The following values of mean nearest-neighbour distance and surface energy were calculated for 10 films with (010) faces with SevenNet-l3i5, using SevenNet 0.13.0.

```
crystal,crystal structure,film,mean nearest-neighbour distance (Å),surface energy (J/m²)
CdSb(010),Pbca,12.4 Å,2.8551,0.251
Ag2Te(010),P2_1/c,4.5 Å,2.7574,0.168
GaAlSb2(010),Pmc2_1,15.0 Å,2.6586,0.454
PdSe2(010),Pa-3,6.3 Å,2.4669,0.039
Ga4SbAs3(010),Cm,4.1 Å,2.4297,0.390
NiPtSi2(010),Pmc2_1,11.7 Å,2.3070,1.824
Ba2LaNbO6(010),C2/m,6.1 Å,2.1398,0.771
ZrO2(010),P2_1/c,10.4 Å,2.0604,2.020
Li3Zn2SbO6(010),C2/m,13.7 Å,2.0410,0.889
Y2ScNbO7(010),Cm,4.8 Å,1.9622,1.259
```

The surface energy ranges from 0.039 J/m² for PdSe2(010) to 2.020 J/m² for ZrO2(010). The surface energy is mostly lower where the mean nearest-neighbour distance is larger, though not in every case.

CdSb(010) and PdSe2(010) run against this tendency: CdSb(010) has the larger mean nearest-neighbour distance (2.8551 Å against 2.4669 Å), yet its surface energy is higher (0.251 J/m² against 0.039 J/m²). For the 4 crystals that contain oxygen, the mean surface energy is 1.235 J/m². For the remaining crystals it is 0.521 J/m².